Below are calculated effective electron mass and minimum direct gap for 7 crystals of three elements. Method: LDA, program: CP2K. The crystal structures were relaxed with r2SCAN+D3(BJ) beforehand.

```
crystal          electron mass (mₑ)  minimum direct gap (eV)
ScB5N6 (P-62m)                 0.64                      2.3
Al2Ge4O11 (P-1)                0.43                      2.2
Ga2Ge4O11 (P-1)                0.37                      1.8
MgSn5O6 (P4mm)                 0.37                      1.4
Ga3InS4 (P3m1)                 0.16                      1.1
In2Ge4O11 (P-1)                0.31                      1.0
Ga4Se3S (Cm)                   0.12                      0.9
```

The largest minimum direct gap belongs to ScB5N6 (2.3 eV), the smallest to Ga4Se3S (0.9 eV). There is a rough trend. A larger minimum direct gap usually comes with a larger effective electron mass. Ga3InS4 and In2Ge4O11 go against this. Ga3InS4 has the larger minimum direct gap of the two (1.1 eV against 1.0 eV), yet its effective electron mass is smaller: 0.16 mₑ against 0.31 mₑ. Al2Ge4O11 2.2 eV, Ga2Ge4O11 1.8 eV, In2Ge4O11 1.0 eV: a step down the group each time, and each time a drop in the minimum direct gap.